### Table of volume per atom and maximum zone-centre phonon frequency without LO shift for crystals of space group P6/mmm

For 13 crystals of space group P6/mmm, the table gives the volume per atom and maximum zone-centre phonon frequency without LO shift as calculated with MACE-MPA-0. The calculations were run in MACE.

```
crystal   volume per atom (Å³)  max. phonon at Γ, no LO shift (cm⁻¹)
TaW2B6                    8.95                                   805
ZrCo6Si6                 12.05                                   418
Cu2Mo                    13.01                                   240
TaCu2                    13.89                                   230
LiZn3B                   14.46                                   442
Al2Mo                    15.03                                   376
ErP2                     17.71                                   205
ThIr5                    17.98                                   184
YSi2                     19.32                                   363
BaLi9Co2                 19.36                                   338
Ag2Hg                    19.57                                   133
TlAs2                    23.62                                    83
BaPb5                    33.88                                    94
```

The two ends of the volume per atom column are BaPb5, whose value of 33.88 Å³ is the largest, and TaW2B6, whose value of 8.95 Å³ is the smallest. In this table, a larger volume per atom mostly goes along with a lower maximum zone-centre phonon frequency without LO shift. Cu2Mo and Al2Mo are one counterexample. The volume per atom of Al2Mo (15.03 Å³) is larger than that of Cu2Mo (13.01 Å³), but the maximum zone-centre phonon frequency without LO shift of Al2Mo (376 cm⁻¹) is higher than that of Cu2Mo (240 cm⁻¹). YSi2 and TaCu2 also depart from the tendency: the volume per atom is larger for YSi2 (19.32 Å³) than for TaCu2 (13.89 Å³), whereas the maximum zone-centre phonon frequency without LO shift is higher for YSi2 (363 cm⁻¹) than for TaCu2 (230 cm⁻¹).